The table below lists the change in volume per atom, distance to the site's neighbours and substitution energy of 11 gallium-doped crystals, all of which I calculated with PET-OMAD-S in UPET.

| crystal | crystal structure | defect | change in volume (%) | mean distance to neighbours (Å) | substitution energy (eV) |
|---|---|---|---|---|---|
| In | fcc | Ga-doped, cell of 27 atoms | -1.050 | 3.262 | 0.18 |
| PdSi | P2_13 | Ga-doped, cell of 32 atoms | 0.182 | 2.780 | -0.59 |
| ZrSi2 | Cmcm | Ga-doped, +1.2% biaxial strain in the (001) plane, cell of 30 atoms | 0.246 | 2.753 | 0.16 |
| CdSnSb2 | R3m | Ga-doped, cell of 28 atoms | -1.512 | 2.711 | -0.07 |
| TiTaSi4 | F222 | Ga-doped, cell of 36 atoms | 0.513 | 2.693 | 0.48 |
| ZnCu2GeTe4 | I-4 | Ga-doped, cell of 32 atoms | 0.720 | 2.656 | 0.31 |
| Si3Ge6Sn | R3m | Ga-doped, cell of 30 atoms | -0.105 | 2.426 | 0.02 |
| SiGe2Sn | P3m1 | Ga-doped, cell of 36 atoms | -1.414 | 2.409 | -0.13 |
| Si3Ge4C | R3m | Ga-doped, cell of 32 atoms | 0.690 | 2.381 | -0.74 |
| NbC | zinc blende | Ga-doped, cell of 32 atoms | -0.401 | 2.057 | 1.70 |
| CdSiTeC | P3m1 | Ga-doped, cell of 36 atoms | -0.022 | 1.904 | -0.14 |

At the top of the range for change in volume per atom is Ga-doped ZnCu2GeTe4 with 0.720 %, and at the bottom is Ga-doped CdSnSb2 with -1.512 %. I could not find any clear relation between the change in volume per atom and the distance to the site's neighbours in this table. If I only take the 3 crystals that contain tin, the mean change in volume per atom is -1.010 %. The other crystals give a mean of 0.110 %.